Exercise: maximum atomic spin moment and maximum gap near the Fermi level for point defects in crystals that contain magnesium

The maximum atomic spin moment and maximum gap near the Fermi level of 10 point defects in crystals that contain magnesium were calculated with PBEsol. The program was SIESTA 5.4.2. The results are in the table. Before these calculations, the structures had been relaxed with PBE.

```
crystal,crystal structure,defect,max. spin moment of an atom (μB),max. gap near the Fermi level (eV)
MgSiN2,Pna2_1,12.5% B,0.172,3.76
CaMgC4,Cm,"C vacancy (site 4 of 4), cell of 23 atoms",1.323,0.35
Mg2GeSnO6,R3,"Sb-doped, cell of 40 atoms",0.227,2.07
MgHfSi2O7,C2,"Ga-doped, cell of 33 atoms",0.135,4.62
MgMnTe2,P-4m2,"Bi-doped, cell of 32 atoms",4.354,0.53
LiMgH3,R3c,"Mg vacancy, cell of 69 atoms",0.240,3.54
MgHfTa2O8,P2,"Ta vacancy (site 1 of 2), cell of 23 atoms",0.902,3.22
Mg2SiGeO6,Cm,"Mg vacancy (6-fold site), cell of 29 atoms",0.530,2.79
MgZnSi2N4,P2_1,"Si-on-N antisite (site 2 of 4), cell of 32 atoms",0.389,2.01
MgV2O6,C2/m,"O vacancy (3-fold site), cell of 26 atoms",1.384,2.17
```

- There is a trend. A larger maximum gap near the Fermi level tends to go with a smaller maximum atomic spin moment.
- The trend has exceptions. One is the Ta vacancy in MgHfTa2O8. Its maximum gap near the Fermi level is 3.22 eV, above the 2.07 eV of Sb-doped Mg2GeSnO6. But its maximum atomic spin moment, 0.902 μB, is larger than the 0.227 μB of Sb-doped Mg2GeSnO6.
- Split the table in two. The 4 crystals that contain silicon have a mean maximum gap near the Fermi level of 3.29 eV. The rest have 1.98 eV.